Calculated formation energy and mean nearest-neighbour distance for crystals that contain oxygen

Below are the formation energy and mean nearest-neighbour distance of 13 crystals that contain oxygen, all computed with SevenNet-0 using SevenNet.

| crystal | formation energy (eV/atom) | mean nearest-neighbour distance (Å) |
|---|---|---|
| Ca4OF6 (P4_2/nmc) | -3.72 | 2.3086 |
| Hf2O (CdI2 type) | -1.88 | 2.2950 |
| Ba2CeRuO6 (Fm-3m) | -2.53 | 2.2377 |
| TiTaSn2O6 (Fm-3m) | -2.16 | 2.1715 |
| HfSnO4 (Pmmm) | -2.64 | 2.0904 |
| BaAl2SnO6 (P4/mmm) | -2.26 | 2.0430 |
| ZrTi2RuO8 (Immm) | -2.56 | 1.9925 |
| Li2NbOsO6 (R-3) | -1.92 | 1.9817 |
| Al4CdCuO8 (F-43m) | -2.38 | 1.9563 |
| SrGe2O5 (P-1) | -2.09 | 1.8853 |
| Sc2Al2SiO8 (Cm) | -3.03 | 1.8445 |
| Si2GeSnO8 (Imm2) | -2.05 | 1.8165 |
| Si3GeO8 (P3m1) | -2.50 | 1.6211 |

No clear trend connects formation energy with mean nearest-neighbour distance in this table. With -2.53 eV/atom and -2.50 eV/atom, Ba2CeRuO6 and Si3GeO8 are close in formation energy, while their mean nearest-neighbour distance is clearly apart (2.2377 Å and 1.6211 Å).